## The defect formation energy, maximum shift of a host atom and maximum gap near the Fermi level of some point defects in crystals that contain cadmium

The table gives calculated values for 8 point defects in crystals that contain cadmium. It shows the defect formation energy, maximum shift of a host atom and maximum gap near the Fermi level. We used PBEsol in Quantum ESPRESSO 7.5 for all of them.

| crystal | crystal structure | defect | defect formation energy (eV) | max. shift of a host atom (Å) | max. gap near the Fermi level (eV) |
|---|---|---|---|---|---|
| CdHg3Se4 | P-42m | Cd interstitial, −0.5% biaxial strain in the (001) plane, cell of 33 atoms | 0.853 | 3.027 | 0.3 |
| Cd2TeSe | P3m1 | Cd vacancy (next to 3 Se and 1 Te), cell of 35 atoms | 2.572 | 0.371 | 0.5 |
| MgCd3Se2S2 | Cmm2 | Cd interstitial, cell of 33 atoms | 2.467 | 0.327 | 0.8 |
| ZnCdSe2 | R3m | Zn vacancy, cell of 27 atoms | 3.167 | 0.271 | 0.9 |
| CdS | wurtzite | F interstitial, cell of 37 atoms | -1.228 | 0.214 | 1.1 |
| MgZnCdO3 | P3m1 | Zn vacancy, cell of 23 atoms | 5.037 | 0.150 | 1.2 |
| Cd4Se3S | P-43m | Se vacancy, cell of 31 atoms | 2.805 | 0.484 | 1.4 |
| ZnCdSeS | R3m | S vacancy, cell of 27 atoms | 2.456 | 0.587 | 1.8 |

The maximum gap near the Fermi level is largest for the S vacancy in ZnCdSeS, at 1.8 eV. It is smallest for the Cd interstitial in CdHg3Se4, at 0.3 eV. Looking at the maximum gap near the Fermi level and the defect formation energy together, we find no clear relation between them. We split the table into two groups. The 4 crystals that contain sulfur have a mean maximum gap near the Fermi level of 1.3 eV. The others average 0.7 eV.